We calculated the volume per atom and density for 11 crystals that contain tin using r2SCAN in the unnamed plane-wave code, and the results are gathered in the table. The mean atomic mass is not a calculated result. It follows directly from the chemical formula.

```
crystal       structure  volume per atom (Å³)  mean atomic mass (u)  density (g/cm³)
CdSnAsP             R3m                  27.2                 84.25              5.2
Ti2SnPb3O9         Pmm2                  13.1                 65.34              8.3
GeSnO4             Immm                  10.7                 42.56              6.6
Cd2Sn2AsP3           Cm                  26.3                 78.76              5.0
SiGe2Sn      I2_12_12_1                  24.8                 73.01              4.9
Ge2SnSe3          P-3m1                  23.8                 83.48              5.8
SiGeSn2O8          Imm2                  10.3                 38.84              6.2
CdCu2SnTe4           P1                  30.4                108.58              5.9
GeSnO4               Pc                  16.9                 42.56              4.2
SiGe2SnO8          Cmm2                   9.6                 35.00              6.1
Si3Ge4SnPbC          Cm                  21.6                 71.27              5.5
```

The volume per atom mostly follows the mean atomic mass. Crystals whose mean atomic mass is higher generally show a larger volume per atom. A case that breaks the pattern is Ti2SnPb3O9. Its mean atomic mass of 65.34 u is higher than the 42.56 u of GeSnO4 (Pc), and yet its volume per atom, at 13.1 Å³, is smaller than the 16.9 Å³ of GeSnO4 (Pc).

The 5 crystals that contain oxygen have a mean volume per atom of 12.1 Å³. The others average 25.7 Å³. The volume per atom spans a range from 9.6 Å³ for SiGe2SnO8 up to 30.4 Å³ for CdCu2SnTe4, which mark the smallest and largest values in the set.